# Distance to the site's neighbours and change in volume per atom for a set of point defects in crystals that contain tantalum

For 8 point defects in crystals that contain tantalum, the distance to the site's neighbours and change in volume per atom were calculated with PET-OMat-S using UPET, and the results are collected in the following table.

| crystal | crystal structure | defect | mean distance to neighbours (Å) | change in volume (%) |
|---|---|---|---|---|
| Sr2TaAlO6 | C2/m | Mg-doped, cell of 40 atoms | 2.04 | 1.8 |
| HfTa2C3 | Immm | Si-doped, −1.5% biaxial strain in the (001) plane, cell of 30 atoms | 2.39 | 1.8 |
| Hf2Ta3Nb3C8 | Cm | 12.5% O | 2.37 | 0.4 |
| Ta3AlC2 | P6_3/mmc | 25% Fe | 2.90 | −1.3 |
| TaB2 | P6/mmm | Ti-doped, cell of 24 atoms | 2.41 | −0.9 |
| Ta2CN | P3m1 | 25% O, −3% biaxial strain in the (0001) plane | 2.18 | 0.9 |
| TaCo6Mo | P-6m2 | Ni-doped, cell of 24 atoms | 2.55 | 0.2 |
| TiTaNb2C4 | P2/m | Sc-doped, cell of 32 atoms | 2.26 | 0.4 |

A tendency can be seen for the change in volume per atom to be smaller in crystals whose distance to the site's neighbours is larger. An exception to the tendency is found in Si-doped HfTa2C3 and Sc-doped TiTaNb2C4, where the distance to the site's neighbours is larger for Si-doped HfTa2C3 (2.39 Å versus 2.26 Å) while the change in volume per atom of Si-doped HfTa2C3 is larger (1.8 % versus 0.4 %). Among these crystals, the largest distance to the site's neighbours belongs to Ta3AlC2 with 25% Fe (2.90 Å) and the smallest distance to the site's neighbours to Mg-doped Sr2TaAlO6 (2.04 Å). For Si-doped HfTa2C3, the distance to the site's neighbours is 2.39 Å and the change in volume per atom is 1.8 %. For Hf2Ta3Nb3C8 with 12.5% O, the distance to the site's neighbours is nearly the same at 2.37 Å, while the change in volume per atom is clearly different at 0.4 %.